Calculated density of states near the Fermi level and work function: single layers

The following 8 single layers are listed with their density of states near the Fermi level and work function, as calculated in SIESTA with PBE. The crystal structures were relaxed beforehand with PBE+D3(BJ).

```
crystal    DOS within 0.2 eV of the Fermi level (states/eV per atom)  work function (eV)
ZrHfNbS6                                                         0.3               5.481
HfNb3S8                                                          0.4               5.422
HfVS4                                                            0.5               5.861
ZrHfNbTe6                                                        0.5               4.571
TaNbSe2S2                                                        0.5               4.992
NbMoS4                                                           0.5               6.052
TaSe2                                                            0.6               4.713
NbS2                                                             0.9               6.054
```

- NbS2 has the highest density of states near the Fermi level in the table (0.9 states/eV per atom), ZrHfNbS6 the lowest (0.3 states/eV per atom).
- For these crystals, work function and density of states near the Fermi level are not related in any evident way.
- The work function of NbMoS4 (6.052 eV) is close to that of NbS2 (6.054 eV). Their densities of states near the Fermi level differ clearly: 0.5 states/eV per atom against 0.9 states/eV per atom.